Effective electron mass and minimum direct gap of crystals that contain tellurium

This table gives effective electron mass and minimum direct gap for 6 crystals that contain tellurium. The values are not measured. They were calculated with WC, using Quantum ESPRESSO. Before these calculations, the structures had been relaxed with PBEsol, which is a different method. Unlike the other columns, the mean atomic mass is fixed by the formula and needs no calculation.

| crystal | structure | electron mass (mₑ) | mean atomic mass (u) | minimum direct gap (eV) |
|---|---|---|---|---|
| TiPbTeO2 | P4mm | 0.584 | 82.93 | 0.75 |
| K2Ag2TeSe | P4mm | 0.120 | 83.42 | 0.52 |
| MgZnTe2 | P-4m2 | 0.127 | 86.22 | 1.51 |
| MgZn5Te6 | P3m1 | 0.093 | 93.07 | 1.25 |
| MgCdTe2 | P3m1 | 0.110 | 97.98 | 1.27 |
| MgCd2Te3 | P3m1 | 0.089 | 105.32 | 0.98 |

The effective electron mass is largest for TiPbTeO2, at 0.584 mₑ, and smallest for MgCd2Te3, at 0.089 mₑ. The table shows a tendency for the effective electron mass to decrease as the mean atomic mass increases. Some crystals do not fit this tendency.

MgZnTe2 and K2Ag2TeSe do not follow this tendency. MgZnTe2 has the higher mean atomic mass (86.22 u against 83.42 u), but its effective electron mass is larger (0.127 mₑ against 0.120 mₑ). For TiPbTeO2 and K2Ag2TeSe, the mean atomic mass is 82.93 u and 83.42 u, respectively, which is nearly the same. The effective electron mass is 0.584 mₑ and 0.120 mₑ, which is clearly different.